### Worked example: transverse speed of sound, longitudinal speed of sound and volume per atom of crystals that contain cobalt

Here we look at 8 crystals that contain cobalt. Their transverse speed of sound, longitudinal speed of sound and volume per atom were calculated with PET-OMat-S, using UPET, and are collected in the table.

| crystal | structure | transverse speed of sound (km/s) | longitudinal speed of sound (km/s) | volume per atom (Å³) |
|---|---|---|---|---|
| CoNiB2 | I-4m2 | 4.026 | 7.69 | 7.928 |
| Co4NiSi10 | C2/m | 3.578 | 7.09 | 12.838 |
| CoNiRuSi6 | Imm2 | 2.897 | 6.54 | 13.824 |
| HfCoNiSi2 | P4/nmm | 3.103 | 5.79 | 13.451 |
| Co6Ir | R-3 | 2.874 | 5.03 | 11.484 |
| Fe4Co2NiPt | Amm2 | 2.170 | 4.90 | 12.086 |
| FeCo3 | P-3m1 | 2.500 | 4.86 | 11.044 |
| CoPdGe2 | P2_1 | 1.881 | 4.03 | 14.329 |

Of the crystals in the table, CoNiB2 has the highest transverse speed of sound, 4.026 km/s, and CoPdGe2 the lowest, 1.881 km/s. On the whole, a higher longitudinal speed of sound goes with a higher transverse speed of sound in this table. A case that runs against it is CoNiRuSi6, whose longitudinal speed of sound of 6.54 km/s exceeds the 5.79 km/s of HfCoNiSi2, while its transverse speed of sound of 2.897 km/s is lower than the value for HfCoNiSi2, 3.103 km/s. A mean transverse speed of sound of 3.155 km/s is found for the 5 crystals that contain nickel, and one of 2.418 km/s for the rest.